### Crystals that contain strontium compared by band gap and bulk modulus

Below are band gap and bulk modulus of 14 crystals that contain strontium, calculated with PBEsol using Quantum ESPRESSO. Calculations like these don't show whether all of these crystals can be made, and some exist only on paper.

```
crystal     structure  band gap (eV)  bulk modulus (GPa)
SrZn2As2        P-3m1            0.3               62.14
Sr6SnPbO2       Fm-3m            0.0               47.66
SrCaGa8          Cmmm            0.0               59.19
SrSi2          P4_332            0.0               62.39
Sr2TiO4        I4/mmm            2.0              138.56
Sr2ZrHfN4        C2/m            0.2              165.66
BaSrTe2        P4/mmm            1.5               33.78
Sr2GaBiO6       Fm-3m            0.0              140.63
BaSr2Cl6          P-6            4.4               41.54
BaSrLi2P2        Imm2            1.0               44.91
SrCa3      Cu3Au type            0.0               16.01
SrHg        CsCl type            0.0               33.33
SrGe2PbO6       Fm-3m            0.0              180.44
SrMg3O4         Pm-3m            2.0              127.89
```

At 180.44 GPa, the bulk modulus of SrGe2PbO6 is the highest here. The bulk modulus of SrCa3, 16.01 GPa, is the lowest. The band gap says little about the bulk modulus here. Averaged over the 5 crystals that contain oxygen, the bulk modulus is 127.04 GPa, against 57.66 GPa for the rest.